Here we have 18 hafnium-doped crystals, and for each one the substitution energy and change in volume per atom were calculated with SevenNet-l3i5, using SevenNet.

| crystal | crystal structure | defect | substitution energy (eV) | change in volume (%) |
|---|---|---|---|---|
| NbAl3 | I4/mmm | Hf-doped, cell of 36 atoms | 0.131 | 0.85 |
| NbPt2Si3 | Pmc2_1 | Hf-doped, cell of 24 atoms | -0.373 | 1.22 |
| TiAl3 | C2/m | Hf-doped, cell of 24 atoms | 0.285 | 1.68 |
| W4Mo | Fmmm | Hf-doped, cell of 35 atoms | -0.163 | 0.41 |
| TiPd3 | P6_3/mmc | Hf-doped, cell of 48 atoms | -0.743 | 0.58 |
| Ti3NbSi8 | Cm | Hf-doped, cell of 24 atoms | 0.053 | 1.68 |
| TaNbN2 | Imm2 | Hf-doped, cell of 36 atoms | -0.805 | 0.42 |
| W3MoSi8 | P2/m | Hf-doped, cell of 24 atoms | -0.124 | 1.81 |
| ScCuSi | P-62m | Hf-doped, cell of 27 atoms | 0.168 | -0.25 |
| TiNbSi4 | F222 | Hf-doped, cell of 36 atoms | 0.075 | 0.93 |
| CrMoC2 | P6_3/mmc | Hf-doped, cell of 32 atoms | -0.513 | 1.08 |
| TiNbAlC | P-3m1 | Hf-doped, cell of 32 atoms | 0.228 | 1.26 |
| LuVS4 | I4_1/amd | Hf-doped, cell of 36 atoms | -1.263 | 2.08 |
| TiC | rock salt | Hf-doped, cell of 32 atoms | 0.205 | 1.73 |
| ZnS | wurtzite | Hf-doped, cell of 36 atoms | -0.356 | 1.98 |
| Sc9ZrIn2 | P4/mmm | Hf-doped, cell of 24 atoms | 0.024 | -0.11 |
| SrAg2 | Imma | Hf-doped, cell of 24 atoms | 2.560 | -3.78 |
| InN | rock salt | Hf-doped, cell of 32 atoms | -4.105 | -0.18 |

If you try to line up the changes in volume per atom against the substitution energies, no clear pattern comes out for these crystals. If you run down the column, Hf-doped LuVS4 has the largest change in volume per atom at 2.08 %, and Hf-doped SrAg2 has the smallest at -3.78 %.

Here the defects carry no charge, and their energies assume atoms are exchanged with the pure elements.